# Calculated formation energy, density and effective hole mass for crystals of space group Amm2

In this experiment 10 crystals of space group Amm2 were calculated with rSCAN in VASP 6.6.1, and their formation energy, density and effective hole mass are set out below.

| crystal | formation energy (eV/atom) | density (g/cm³) | hole mass (mₑ) |
|---|---|---|---|
| Ga4As3P | -0.470 | 5.0 | 0.14 |
| Al4As3P | -0.668 | 3.4 | 0.28 |
| Mg2Cd2SeS3 | -1.190 | 3.8 | 0.52 |
| Mg2ZnCdSeS3 | -1.201 | 3.6 | 0.53 |
| NaLaTi2S6 | -1.608 | 3.4 | 0.59 |
| TaPb2BiO6 | -1.901 | 9.0 | 0.63 |
| Al3InO4 | -2.376 | 3.9 | 0.98 |
| Zr2SnPb3O9 | -2.392 | 8.2 | 0.82 |
| Hf2SnPb3O9 | -2.458 | 9.8 | 0.76 |
| BaHf2PbO6 | -3.309 | 9.3 | 1.63 |

The formation energy and the density broadly run against each other: crystals whose formation energy is higher mostly have a lower density. A departure from this is found for Ga4As3P and NaLaTi2S6. Although the formation energy of Ga4As3P is higher (-0.470 eV/atom versus -1.608 eV/atom), its density is higher (5.0 g/cm³ versus 3.4 g/cm³). The 4 crystals that contain lead have a mean density of 9.1 g/cm³, the remainder one of 3.9 g/cm³. Similar values of formation energy need not imply similar values of density: Al3InO4 and Zr2SnPb3O9 have -2.376 eV/atom and -2.392 eV/atom, but 3.9 g/cm³ and 8.2 g/cm³.